**Substitution energy and change in volume per atom for a set of bromine-doped crystals**

The table lists the substitution energy and change in volume per atom of 8 bromine-doped crystals, calculated with PBEsol in GPAW.

| crystal | crystal structure | defect | substitution energy (eV) | change in volume (%) |
|---|---|---|---|---|
| Li2Cu2TeSe | P4mm | Br-doped, cell of 24 atoms | 0.27 | −0.264 |
| CuCl | zinc blende | Br-doped, cell of 32 atoms | 0.20 | 1.037 |
| CsKHCl | P4mm | Br-doped, cell of 32 atoms | 0.30 | 1.326 |
| Cu3TeS3Cl | R3m | Br-doped, cell of 32 atoms | 0.31 | 0.693 |
| CsI | rock salt | Br-doped, cell of 32 atoms | −0.34 | −0.980 |
| ZnS | R3m | Br-doped, −1% biaxial strain in the (111) plane, cell of 32 atoms | 2.14 | 2.038 |
| Nb2PC | P6_3/mmc | Br-doped, cell of 32 atoms | 2.12 | 1.375 |
| ZnHgS2 | Cm | Br-doped, cell of 36 atoms | 0.65 | 3.030 |

Crystals with a larger change in volume per atom tend to have a higher substitution energy as well, though not without exception. Compare Br-doped CuCl with Br-doped Li2Cu2TeSe: the change in volume per atom is larger for Br-doped CuCl (1.037 %) than for Br-doped Li2Cu2TeSe (−0.264 %), while the substitution energy of Br-doped CuCl (0.20 eV) is lower than that of Br-doped Li2Cu2TeSe (0.27 eV). This is an exception to the tendency. The highest substitution energy belongs to Br-doped ZnS, at 2.14 eV. The lowest substitution energy belongs to Br-doped CsI, at −0.34 eV.

All defects are taken as neutral. Their energies refer to atoms exchanged with the pure elements.